Using SevenNet with SevenNet-0, the density, minimum optical phonon frequency and formation energy were calculated for 9 crystals of three elements, and the results are gathered in the table.

```json
[
  {"crystal": "Sc2Zr2O7 (Fd-3m)", "density (g/cm³)": 4.6, "min. optical phonon at Γ (cm⁻¹)": -176.99, "formation energy (eV/atom)": -3.2191},
  {"crystal": "CrMo5N6 (C2/m)", "density (g/cm³)": 8.5, "min. optical phonon at Γ (cm⁻¹)": -87.69, "formation energy (eV/atom)": -0.4749},
  {"crystal": "CuBiSe2 (R3m)", "density (g/cm³)": 6.4, "min. optical phonon at Γ (cm⁻¹)": 18.31, "formation energy (eV/atom)": -0.1761},
  {"crystal": "Mg3Te2Se (Imm2)", "density (g/cm³)": 3.6, "min. optical phonon at Γ (cm⁻¹)": 51.29, "formation energy (eV/atom)": -1.0075},
  {"crystal": "TiNbRu2 (Heusler)", "density (g/cm³)": 9.2, "min. optical phonon at Γ (cm⁻¹)": 55.21, "formation energy (eV/atom)": -0.4935},
  {"crystal": "CoCuAu2 (C2/m)", "density (g/cm³)": 14.1, "min. optical phonon at Γ (cm⁻¹)": 60.01, "formation energy (eV/atom)": 0.2112},
  {"crystal": "Ni3Sn2Sb2 (C2/m)", "density (g/cm³)": 8.4, "min. optical phonon at Γ (cm⁻¹)": 61.26, "formation energy (eV/atom)": -0.2432},
  {"crystal": "ZrGeO4 (Cmmm)", "density (g/cm³)": 5.5, "min. optical phonon at Γ (cm⁻¹)": 134.86, "formation energy (eV/atom)": -2.4322},
  {"crystal": "Mg3ZnO4 (Cmmm)", "density (g/cm³)": 4.3, "min. optical phonon at Γ (cm⁻¹)": 149.30, "formation energy (eV/atom)": -2.3852}
]
```

The formation energy spans from -3.2191 eV/atom for Sc2Zr2O7 up to 0.2112 eV/atom for CoCuAu2. Broadly, crystals with a higher density also tend to have a higher formation energy.

Still, there are departures from the trend, such as TiNbRu2 and CuBiSe2. Here TiNbRu2 has the higher density, at 9.2 g/cm³ against 6.4 g/cm³, while its formation energy is lower, at -0.4935 eV/atom against -0.1761 eV/atom. Sc2Zr2O7 and Mg3Te2Se also go against the tendency. With 4.6 g/cm³, Sc2Zr2O7 has the higher density of the two (Mg3Te2Se: 3.6 g/cm³), but its formation energy of -3.2191 eV/atom is lower than the -1.0075 eV/atom found for Mg3Te2Se. The 3 crystals that contain oxygen have a mean formation energy of -2.6788 eV/atom, compared with -0.3640 eV/atom for the rest. Readers scanning the phonon table should treat any negative frequency as an imaginary one. Its presence shows that the structure cannot stay stable in this form.